Using GPAW with PBEsol, I calculated the minimum direct gaps of 15 crystals of space group Imm2, as listed below. I used structures that had been relaxed beforehand with PBE. Unlike the other columns, the mean atomic mass came from the formula alone.

```
crystal	minimum direct gap (eV)	mean atomic mass (u)
Zn3Ge3P4Cl4	0.19	48.55
SnPb4Te4Se	0.36	153.69
Na2Bi2Te3Se	0.43	115.71
Ga2InAsP2	0.44	65.19
SnPb2Te2Se	0.68	144.55
Si5Ge	1.03	35.51
YAlInN3	1.18	45.45
Al2GaAsP2	1.49	43.43
AlGa2P3	1.92	43.23
ScAlBi2O6	2.06	58.59
BaSrTi2O6	2.16	41.67
NaNO2	2.60	17.25
HfAl2PbO6	3.27	53.56
NaLiC2	3.43	13.49
YNbO4	3.92	40.97
```

The mean atomic mass and the minimum direct gap tended to move in opposite directions: where the mean atomic mass was higher, the minimum direct gap was mostly smaller. HfAl2PbO6 and Si5Ge did not fit this. The mean atomic mass of HfAl2PbO6 was higher (53.56 u against 35.51 u), but its minimum direct gap was larger, 3.27 eV against 1.03 eV. Calculations of this kind did not show whether all of these crystals can be made, and some of them exist only on paper.